Point defects in crystals that contain phosphorus: change in volume per atom and distance to the site's neighbours

The rows hold 7 point defects in crystals that contain phosphorus. Their change in volume per atom and distance to the site's neighbours are calculated values, obtained with PET-OMat-S in UPET.

| crystal | crystal structure | defect | change in volume (%) | mean distance to neighbours (Å) |
|---|---|---|---|---|
| AlGa3PN3 | P3m1 | 16.7% Si | -0.91 | 1.9951 |
| AlGaSbP | R3m | Ge-doped, cell of 28 atoms | 0.18 | 2.5646 |
| Ta2Nb2AsP3 | Cm | 16.7% Hf | 0.83 | 2.6051 |
| Al6Ga2P3N5 | R3m | Sn-doped, cell of 48 atoms | 1.10 | 2.5556 |
| BP | R-3m | 6.25% Ge | 1.30 | 2.0962 |
| B3AsP2 | Imm2 | Sn-doped, cell of 30 atoms | 1.95 | 2.2165 |
| MnNiP | P-62m | 16.7% Pt | 4.64 | 2.3842 |

The change in volume per atom of MnNiP with 16.7% Pt is the largest here, at 4.64 %. That of AlGa3PN3 with 16.7% Si is the smallest, at -0.91 %. The distance to the site's neighbours does not follow the change in volume per atom in any clear way.